The table summarizes the volume per atom and density computed for 7 crystals of space group I4_1/amd, using the PBE method as implemented in the unnamed plane-wave code. Mean atomic masses were obtained from the formulae rather than from the calculations.

| crystal | mean atomic mass (u) | volume per atom (Å³) | density (g/cm³) |
|---|---|---|---|
| Pt | 195.08 | 17.15 | 18.9 |
| ZnRe2 | 145.93 | 16.47 | 14.7 |
| PtSb2 | 146.20 | 23.37 | 10.4 |
| Gd2O | 110.17 | 21.15 | 8.6 |
| Cu | 63.55 | 13.18 | 8.0 |
| MoS2 | 53.36 | 17.49 | 5.1 |
| Mg2O | 21.54 | 13.97 | 2.6 |

The upper end of the density range is occupied by Pt (18.9 g/cm³) and the lower end by Mg2O (2.6 g/cm³). As a general tendency, crystals whose density is higher also have a higher mean atomic mass. An exception is provided by ZnRe2 and PtSb2: ZnRe2 has the higher density (14.7 g/cm³ against 10.4 g/cm³), yet its mean atomic mass is lower (145.93 u against 146.20 u). PtSb2 is found to be less dense than ZnRe2, although its atoms are heavier. This is explained by the larger volume per atom of PtSb2, 23.37 Å³ against 16.47 Å³.